## Table of Fermi velocity, mean nearest-neighbour distance and formation energy for crystals that contain nitrogen

For 9 crystals that contain nitrogen, the Fermi velocity, mean nearest-neighbour distance and formation energy were calculated at the r2SCAN+D3(BJ)-ATM level using the unnamed code. The results are collected in the following table.

| crystal | structure | mean Fermi velocity (×10⁵ m/s) | mean nearest-neighbour distance (Å) | formation energy (eV/atom) |
|---|---|---|---|---|
| ZnSiN2 | P-6m2 | 5.312 | 1.8009 | 0.318 |
| ZnGeN2 | P-6m2 | 3.519 | 1.8620 | 0.653 |
| ZnSnN2 | P-6m2 | 2.986 | 1.9795 | 0.706 |
| Ti2CN | R-3m | 6.219 | 2.1312 | -1.572 |
| TaNbN2 | P-6m2 | 4.348 | 2.2022 | -1.329 |
| HfMoCN | P3m1 | 3.594 | 2.2075 | -0.725 |
| HfWCN | P3m1 | 3.642 | 2.2088 | -0.717 |
| HfTiCN | P3m1 | 3.581 | 2.2269 | -0.928 |
| HfN | rock salt | 11.183 | 2.2587 | -1.934 |

A higher formation energy mostly goes with a lower Fermi velocity in this table. The trend does not hold for every pair. ZnSiN2 has the higher formation energy (0.318 eV/atom against -0.928 eV/atom), yet its Fermi velocity is higher than that of HfTiCN (5.312 ×10⁵ m/s against 3.581 ×10⁵ m/s). Consider ZnSiN2 5.312 ×10⁵ m/s, ZnGeN2 3.519 ×10⁵ m/s, ZnSnN2 2.986 ×10⁵ m/s. Only one element is exchanged, each time for the next one down the group, and the Fermi velocity falls every time.

The calculations leave open whether each of these crystals can be made. Some exist only on paper.